Films with (110) faces: ionisation energy, electron affinity and band gap

This page gathers ionisation energy, electron affinity and band gap for 6 films with (110) faces. None of these numbers are measured. They come from LDA calculations run in VASP.

```
crystal      crystal structure                    film  ionisation energy (eV)  electron affinity (eV)  band gap (eV)
CsCl(110)            CsCl type                  14.0 Å                   5.678                   1.119            4.6
HfO2(110)               rutile                  13.5 Å                   7.657                   4.104            3.6
CdF2(110)             fluorite                   7.5 Å                   7.707                   4.779            2.9
SiC(110)           zinc blende         6.1 Å, H-capped                   5.314                   2.952            2.4
ScAlN2(110)                  –  8 Å, Sc at the surface                   3.827                   2.649            1.2
K2Se3(110)              Cmc2_1                  17.9 Å                   4.440                   3.657            0.8
```

- The largest band gap in the table belongs to CsCl(110) (4.6 eV). The smallest band gap belongs to K2Se3(110) (0.8 eV).
- Crystals with a larger band gap tend to have a higher ionisation energy as well, though not in every case.
- An example that breaks the pattern: CsCl(110) (band gap 4.6 eV, ionisation energy 5.678 eV) and CdF2(110) (band gap 2.9 eV, ionisation energy 7.707 eV). Although the band gap of CsCl(110) is larger, its ionisation energy is lower.